**Computed density and volume per atom across crystals of four elements**

Runs with PET-OMat-S in UPET 0.3.1 give the density and volume per atom of 8 crystals of four elements shown below. The mean atomic mass is not a calculated result. It follows from the formula.

| crystal | structure | mean atomic mass (u) | density (g/cm³) | volume per atom (Å³) |
|---|---|---|---|---|
| ZrNbCrN3 | Imm2 | 46 | 7.14 | 10.8 |
| Al3AgP2Te2 | P-4m2 | 63 | 4.09 | 25.7 |
| LiAgSnAs2 | P-4m2 | 77 | 5.34 | 23.8 |
| Al2Ga3SbN6 | Cm | 39 | 5.27 | 12.3 |
| B4Sb2AsN | R3m | 47 | 5.40 | 14.4 |
| ZrTiCoSi2 | I-4m2 | 51 | 5.52 | 15.3 |
| Al3Ga3In2As8 | C2 | 70 | 4.63 | 25.1 |
| NbVCN | Pmm2 | 42 | 6.93 | 10.2 |

- The density ranges from 4.09 g/cm³ for Al3AgP2Te2 to 7.14 g/cm³ for ZrNbCrN3.
- As a rule, where the volume per atom is larger, the density is lower.
- Not every pair follows the rule. The volume per atom of ZrTiCoSi2 is larger than that of Al2Ga3SbN6, 15.3 Å³ against 12.3 Å³, yet its density, 5.52 g/cm³, is higher than that of Al2Ga3SbN6, 5.27 g/cm³.
- Density is mean atomic mass over volume per atom. For ZrTiCoSi2 the volume per atom is larger than for Al2Ga3SbN6, but the mean atomic mass is also larger, 51 u against 39 u. That is why ZrTiCoSi2 ends up denser.
- Crystals that contain aluminium (3 in the table) average 4.66 g/cm³ in density, against 6.07 g/cm³ for the others.

Not every crystal here is known to be makeable. Calculations of this kind cannot settle that, and some of the structures exist only on paper.